## How crystals of space group P-6 compare in minimum direct gaps

For 7 crystals of space group P-6, the minimum direct gaps were calculated with HSE06 in VASP, and the table gathers the results. The atomic positions and cell shapes were taken from PBEsol relaxations done beforehand. One column stands apart: the mean atomic mass follows from the composition, not from the calculations.

```json
[
  {"crystal": "Si3Ge3N8", "minimum direct gap (eV)": 4.68, "mean atomic mass (u)": 29.6},
  {"crystal": "YScH6O6", "minimum direct gap (eV)": 5.96, "mean atomic mass (u)": 16.9},
  {"crystal": "La2I3Br3", "minimum direct gap (eV)": 3.78, "mean atomic mass (u)": 112.3},
  {"crystal": "Hf3Ge3N8", "minimum direct gap (eV)": 2.87, "mean atomic mass (u)": 61.8},
  {"crystal": "YInH6O6", "minimum direct gap (eV)": 4.78, "mean atomic mass (u)": 21.8},
  {"crystal": "LaYH6O6", "minimum direct gap (eV)": 5.60, "mean atomic mass (u)": 23.6},
  {"crystal": "LuYH6O6", "minimum direct gap (eV)": 5.64, "mean atomic mass (u)": 26.1}
]
```

In most rows, minimum direct gap and mean atomic mass pull in opposite directions: a larger minimum direct gap usually comes with a lower mean atomic mass. One pair that goes against it is LuYH6O6 and YInH6O6. Although LuYH6O6 has the larger minimum direct gap, 5.64 eV compared with 4.78 eV, its mean atomic mass of 26.1 u is higher than the 21.8 u of YInH6O6. At the top stands YScH6O6, whose minimum direct gap of 5.96 eV is the largest in the table. At the other end lies Hf3Ge3N8, at 2.87 eV. A mean minimum direct gap of 5.50 eV for the 4 crystals that contain oxygen stands against 3.78 eV for all the others.

These results say nothing about whether each crystal can be made. Some of them have so far existed only on paper.